**Formation energy, volume per atom, density of states near the Fermi level and Fermi velocity of crystals of three elements**

Below are 6 crystals of three elements. We calculated their formation energy, volume per atom, density of states near the Fermi level and Fermi velocity with vdW-DF3-opt1, using Quantum ESPRESSO.

| crystal | structure | formation energy (eV/atom) | volume per atom (Å³) | DOS within 0.2 eV of the Fermi level (states/eV per atom) | mean Fermi velocity (×10⁵ m/s) |
|---|---|---|---|---|---|
| ZrCuN2 | P3m1 | −0.745 | 11.8 | 0.938 | 2.459 |
| LaAlGa | P-6m2 | −0.612 | 24.0 | 0.645 | 4.042 |
| Sc2GeS | R-3m | −1.509 | 18.7 | 0.308 | 4.457 |
| Sc2GeSe | R-3m | −1.345 | 20.1 | 0.223 | 5.241 |
| LaAlGe | P-6m2 | −0.731 | 23.0 | 0.217 | 3.864 |
| Sc2GeTe | R-3m | −1.105 | 22.6 | 0.183 | 5.826 |

Compare the volume per atom and formation energy columns. Mostly, where the volume per atom is larger, the formation energy is higher too. Not all crystals follow it. Sc2GeSe has a larger volume per atom than ZrCuN2, 20.1 Å³ versus 11.8 Å³. Its formation energy, however, is lower: −1.345 eV/atom versus −0.745 eV/atom. Going down a group gives this series: Sc2GeS −1.509 eV/atom, Sc2GeSe −1.345 eV/atom, Sc2GeTe −1.105 eV/atom. The formation energy grows with every step.